### Results for crystals that contain palladium (minimum optical phonon frequency, formation energy and mean nearest-neighbour distance)

The table lists 11 crystals that contain palladium with their minimum optical phonon frequency, formation energy and mean nearest-neighbour distance. Every value comes from my HSE06 calculations in the unnamed code.

```
crystal,structure,min. optical phonon at Γ (cm⁻¹),formation energy (eV/atom),mean nearest-neighbour distance (Å)
InAuPd2,P4/mmm,97,-0.587,2.8359
Pd3Se2,R32,114,-0.405,2.5285
Al3Pd2,P-3m1,148,-0.924,2.5377
NiCuPd4Sn2,Pmmm,81,-0.489,2.7005
NiPd2Sn,P4/mmm,108,-0.474,2.7596
In4CoPd,P4/mmm,81,-0.118,2.6818
PdSn,NiAs type,105,-0.630,2.7236
NiPd3Si8,Pm-3m,64,-0.249,2.3938
PdRuO2,R-3m,139,-0.593,2.0015
AuPdSn4,P4/mmm,33,-0.247,2.8372
InAu2PdSb,P3m1,69,-0.145,2.7747
```

I see a general trend: a higher minimum optical phonon frequency usually comes with a lower formation energy. Pd3Se2 and InAuPd2 don't fit the trend. Although Pd3Se2 has the higher minimum optical phonon frequency (114 cm⁻¹ versus 97 cm⁻¹), its formation energy is higher: -0.405 eV/atom against -0.587 eV/atom.

In4CoPd and NiPd3Si8 likewise do not fit. Although the minimum optical phonon frequency of In4CoPd is higher (81 cm⁻¹ versus 64 cm⁻¹), In4CoPd has a formation energy of -0.118 eV/atom, which is higher than the -0.249 eV/atom I got for NiPd3Si8. I get the highest formation energy for In4CoPd (-0.118 eV/atom) and the lowest formation energy for Al3Pd2 (-0.924 eV/atom). Split by whether they contain indium, the crystals give mean formation energies of -0.283 eV/atom (those 3) and -0.501 eV/atom (the rest).